# Films that contain tungsten: surface energy, work function and density of states near the Fermi level

Here 11 films that contain tungsten are set side by side by their surface energy, work function and density of states near the Fermi level. Every value was computed with PBE using CP2K.

```
crystal	crystal structure	film	surface energy (J/m²)	work function (eV)	DOS within 0.2 eV of the Fermi level (states/eV per atom)
HfWTe8(110)	P422	9.3 Å	0.1	3.2	0.47
WMoN2(11-20)	P3m1	4.4 Å	1.3	3.7	0.48
CrW4(0001)	R-3m	4.5 Å	3.7	3.7	1.28
WO2(001)	rutile	5.4 Å	1.2	3.8	0.19
TaWO4(100)	Cmmm	14.0 Å	1.2	4.2	0.47
TaWSi2Ge2(100)	C2/m	8.2 Å	1.7	4.3	0.68
WGe2(001)	I4/mmm	8.2 Å	1.4	4.3	0.68
NbWSi4(010)	Cmmm	16.1 Å	2.1	4.4	0.37
AlW2Si3(110)	P4mm	9.1 Å	2.3	4.4	0.58
W3SiGe5(010)	Fmm2	21.2 Å	1.6	4.5	0.49
HfWO4(010)	Pmn2_1	9.8 Å	1.1	5.2	0.35
```

The highest surface energy in the table belongs to CrW4(0001), at 3.7 J/m², while HfWTe8(110) sits at the other end with 0.1 J/m². As a rule, crystals with a higher density of states near the Fermi level here also have a higher surface energy, though the pattern is not without exceptions.

Not every crystal follows suit. Although WMoN2(11-20) exceeds NbWSi4(010) in density of states near the Fermi level, with 0.48 states/eV per atom against 0.37 states/eV per atom, its surface energy of 1.3 J/m² is lower than that of NbWSi4(010), which is 2.1 J/m². Also at odds with the trend are HfWTe8(110) and WO2(001). The density of states near the Fermi level of HfWTe8(110) is higher (0.47 states/eV per atom against 0.19 states/eV per atom for WO2(001)), and yet WO2(001) shows a surface energy of 1.2 J/m² while that of HfWTe8(110) is 0.1 J/m², so it is HfWTe8(110) whose surface energy is lower.